## Crystals of space group Pmc2_1 that contain germanium: calculated lattice parameter b, formation energy and lattice parameter a

This table gives the lattice parameter b, formation energy and lattice parameter a of 12 crystals of space group Pmc2_1 that contain germanium, as obtained from SevenNet-l3i5 calculations carried out in SevenNet.

\begin{tabular}{lrrr}
\hline
crystal & b (Å) & formation energy (eV/atom) & a (Å) \\
\hline
CoNiSiGe & 5.80 & -0.42 & 3.304 \\
Pt4SiGe & 7.94 & -0.50 & 3.662 \\
PdPtGe2 & 6.28 & -0.48 & 3.682 \\
ScNbSiGe & 5.20 & -0.64 & 3.770 \\
ScTaSiGe & 5.17 & -0.54 & 3.790 \\
NiPdGe2 & 6.09 & -0.39 & 3.532 \\
Ni2SiGe & 5.70 & -0.40 & 3.430 \\
Pd4SiGe & 7.53 & -0.61 & 3.798 \\
CoPtGe2 & 6.16 & -0.36 & 3.555 \\
ScVSiGe & 5.08 & -0.45 & 3.743 \\
NiPtGe2 & 6.01 & -0.41 & 3.661 \\
Ni4SiGe & 7.19 & -0.45 & 3.748 \\
\hline
\end{tabular}

Of all entries, Pd4SiGe shows the largest lattice parameter a, at 3.798 Å, while CoNiSiGe shows the smallest lattice parameter a, at 3.304 Å. Looking down the table, one sees that the lattice parameter a mostly runs opposite to the formation energy: crystals with a higher formation energy usually have a smaller lattice parameter a. The trend does not hold for CoPtGe2 and CoNiSiGe. Although CoPtGe2 has the higher formation energy of the two (−0.36 eV/atom against −0.42 eV/atom), its lattice parameter a is larger than that of CoNiSiGe (3.555 Å against 3.304 Å). Consider ScVSiGe 3.743 Å, ScNbSiGe 3.770 Å, ScTaSiGe 3.790 Å. Here one element is exchanged for the one below it in the same group, and each exchange raises the lattice parameter a.

Not all of these crystals are necessarily possible to make. Calculations like these cannot settle that, and some are known only on paper.